The table lists the mean nearest-neighbour distance and band gap of 10 crystals that contain potassium, calculated with PBE in CP2K 2026.2. The mean atomic mass column is derived from the formula, not from the calculations.

| crystal | structure | mean nearest-neighbour distance (Å) | band gap (eV) | mean atomic mass (u) |
|---|---|---|---|---|
| K2TaCl6 | Fm-3m | 2.669 | 0.0 | 52.43 |
| KAgO | half-Heusler | 2.661 | 0.0 | 54.32 |
| KTaS3 | cubic perovskite | 2.625 | 0.0 | 63.25 |
| CsK3Cd2Hg2Sb4 | P2/m | 3.179 | 0.0 | 113.60 |
| K2Ba3SrCa2 | R3m | 4.202 | 0.0 | 82.25 |
| KSrFe4As4 | C2/m | 2.524 | 0.0 | 64.98 |
| KSrIn3P4 | P-43m | 2.797 | 0.3 | 66.12 |
| K2AuBi | Cmcm | 3.166 | 0.9 | 121.04 |
| K2ZnTe2 | Ibam | 3.051 | 1.9 | 79.76 |
| KTlCl2 | P-3m1 | 3.216 | 3.7 | 78.59 |

The mean atomic mass and the mean nearest-neighbour distance tend to go up and down together across the table. The tendency does not hold for K2TaCl6 and KSrFe4As4. Although K2TaCl6 has a larger mean nearest-neighbour distance (2.669 Å, against 2.524 Å for KSrFe4As4), its mean atomic mass of 52.43 u is lower than the 64.98 u of KSrFe4As4. The mean nearest-neighbour distance is largest for K2Ba3SrCa2, at 4.202 Å, and smallest for KSrFe4As4, at 2.524 Å.

It should be borne in mind that such calculations do not establish whether all of these crystals can be made. Some are only on paper.